Band gap, ionisation energy and electron affinity of films that contain zinc: calculated values

Listed below are 10 films that contain zinc with their band gap, ionisation energy and electron affinity. These are calculated values, obtained with HSE06@PBE in GPAW. All structures had first been relaxed with PBE, and the calculations were made on those.

```
crystal,crystal structure,film,band gap (eV),ionisation energy (eV),electron affinity (eV)
BaZnPF(100),P4/nmm,6.3 Å,1.53,4.2,2.7
Na2ZnGeO4(010),C2/m,4.5 Å,2.50,5.5,3.0
Mg2Zn8Te5S5(11-20),–,"8 Å, Te at the surface",3.12,6.2,3.1
Zn2CdTe3(11-20),P3m1,8.9 Å,2.29,5.8,3.5
Mg2ZnCdO4(110),P4mm,8.9 Å,2.46,6.1,3.6
ZnBeTeS(11-20),R3m,5.9 Å,2.21,6.0,3.8
Zn6Cd2S7O(11-20),–,"8 Å, O at the surface",3.07,6.9,3.8
ZnCd3Se2S2(010),Cm,10.4 Å,2.27,6.4,4.2
ZnHgS2(11-20),R3m,8.1 Å,2.26,6.6,4.3
ZnSiO3(100),C2/m,11.8 Å,3.06,7.7,4.7
```

At 4.7 eV, the electron affinity of ZnSiO3(100) is the largest in the table. That of BaZnPF(100), at 2.7 eV, is the smallest. The electron affinity and the ionisation energy tend to rise together: crystals with a larger electron affinity mostly show a higher ionisation energy. For ZnBeTeS(11-20) and Mg2Zn8Te5S5(11-20) the tendency is reversed. The electron affinity is 3.8 eV for ZnBeTeS(11-20) and 3.1 eV for Mg2Zn8Te5S5(11-20), while the ionisation energy is 6.0 eV and 6.2 eV, so that the ionisation energy of ZnBeTeS(11-20) is lower despite its larger electron affinity.